**Crystals that contain oxygen: Fermi velocity and volume per atom**

These 14 crystals that contain oxygen are listed with their Fermi velocity and volume per atom, which we calculated with PBEsol in Quantum ESPRESSO 7.5.

```
crystal	structure	mean Fermi velocity (×10⁵ m/s)	volume per atom (Å³)
GaCuSO	P3m1	3.6	14.81
CdFeO2	P4/mmm	3.6	11.46
NbWCO	P3m1	2.1	12.48
NbInO2	R-3m	5.1	14.28
BC2O	Pmm2	6.2	9.43
MgFeO2	P4/mmm	4.0	9.81
ZnO	CsCl type	1.5	9.25
WMoCO	P3m1	3.2	11.92
InAuO2	R-3m	1.9	14.57
Ag2O	CdI2 type	3.8	13.74
MgCuO2	R-3m	1.3	9.38
HgO	CsCl type	1.9	13.08
CuScO2	P-6m2	2.1	11.98
VO	rock salt	4.5	8.79
```

Sorting by volume per atom does not put the Fermi velocity in any recognisable order. The volume per atom barely separates BC2O (9.43 Å³) from ZnO (9.25 Å³). The Fermi velocity does: 6.2 ×10⁵ m/s against 1.5 ×10⁵ m/s.